Results table: lattice parameter a and band gap of crystals with the rock-salt structure

The table below lists the lattice parameter a and band gap of 9 crystals with the rock-salt structure, calculated with GFN1-xTB in tblite 0.8.0.

```
crystal  a (Å)  band gap (eV)
PtSe     5.309          0.000
BN       3.522          0.000
GeC      4.399          0.000
BP       4.390          0.000
CuCl     5.116          1.231
CuBr     5.421          1.370
AgI      6.139          1.700
AgBr     5.858          1.802
AgCl     5.580          1.878
```

Of all entries, AgI has the largest lattice parameter a at 6.139 Å, while BN has the smallest at 3.522 Å. Where lattice parameter a is larger, band gap is usually larger too. Against the tendency, AgI shows a larger lattice parameter a than AgCl (6.139 Å vs. 5.580 Å), while its band gap is smaller (1.700 eV vs. 1.878 eV). The 3 crystals that contain silver have a mean lattice parameter a of 5.859 Å. The others average 4.693 Å.